The density of states near the Fermi level and formation energy of crystals that contain germanium

The unnamed code was used to compute the density of states near the Fermi level and formation energy of 13 crystals that contain germanium with r2SCAN. The table collects the results.

```
crystal      structure  DOS within 0.2 eV of the Fermi level (states/eV per atom)  formation energy (eV/atom)
Cu2GeO3           Imm2                                                       0.10                       -0.97
Th3Ge2          P4/mbm                                                       0.83                       -0.76
ThGe2             Cmmm                                                       0.33                       -0.68
Ti3Co3SiGe2        P-6                                                       0.69                       -0.61
Nb2V2SiGe         P4mm                                                       0.50                       -0.60
ZrPtGe2         Pmn2_1                                                       0.36                       -0.60
Ti2Si3Ge            C2                                                       0.35                       -0.48
Hf4Si3Ge          P2/m                                                       0.41                       -0.46
MnCoRhGe         F-43m                                                       0.27                       -0.43
Ta2Co4Si3Ge       Amm2                                                       0.44                       -0.32
V2Co4Si3Ge        Amm2                                                       0.74                       -0.18
TiWGe4          P4/mmm                                                       0.33                       -0.07
AuGe4             Ccce                                                       0.37                        0.28
```

The formation energy and the density of states near the Fermi level vary here without a clear connection. The density of states near the Fermi level ranges from 0.10 states/eV per atom for Cu2GeO3 up to 0.83 states/eV per atom for Th3Ge2. Similar formation energy does not mean similar density of states near the Fermi level. Ti3Co3SiGe2 and ZrPtGe2 show this, with a formation energy of -0.61 eV/atom and -0.60 eV/atom but a density of states near the Fermi level of 0.69 states/eV per atom and 0.36 states/eV per atom.

These are calculated results. They do not show whether all of the crystals can be made, and some of them exist only on paper.